# Elastic constant C11 and shear modulus for crystals of space group P3m1

Calculated values of elastic constant C11 and shear modulus are reported here for 13 crystals of space group P3m1. They were obtained with the unnamed code at the PBE level.

| crystal | C11 (GPa) | shear modulus (GPa) |
|---|---|---|
| NbMoN2 | 567 | 213.6 |
| NiPtSi | 285 | 58.1 |
| ZrSiC2 | 270 | 32.2 |
| Sc3Ga5N8 | 261 | 66.0 |
| Sc2Al3InN6 | 258 | 63.0 |
| ScGaN2 | 245 | 58.9 |
| MgCd3O4 | 121 | 22.4 |
| InBP2 | 118 | 42.5 |
| Al2SbP | 111 | 34.8 |
| Mg4SiSn3P8 | 87 | 21.7 |
| ZnCdSeS | 76 | 20.2 |
| CdSn2Te2Se | 69 | 16.3 |
| Mg3ZnHg2Se6 | 66 | 15.5 |

Crystals with a higher elastic constant C11 generally also have a higher shear modulus, although the trend is not without exceptions. The trend does not hold for ZrSiC2 and ScGaN2. The elastic constant C11 is higher for ZrSiC2 (270 GPa) than for ScGaN2 (245 GPa), but the shear modulus of ZrSiC2, 32.2 GPa, is lower than the 58.9 GPa of ScGaN2. The values of elastic constant C11 span the interval between 66 GPa, for Mg3ZnHg2Se6, and 567 GPa, for NbMoN2. Of the crystals listed, 4 contain nitrogen. Their elastic constant C11 averages 333 GPa, whereas the remaining crystals average 134 GPa. Whether each of these crystals can actually be prepared is not addressed by the calculations, and several exist only as theoretical structures.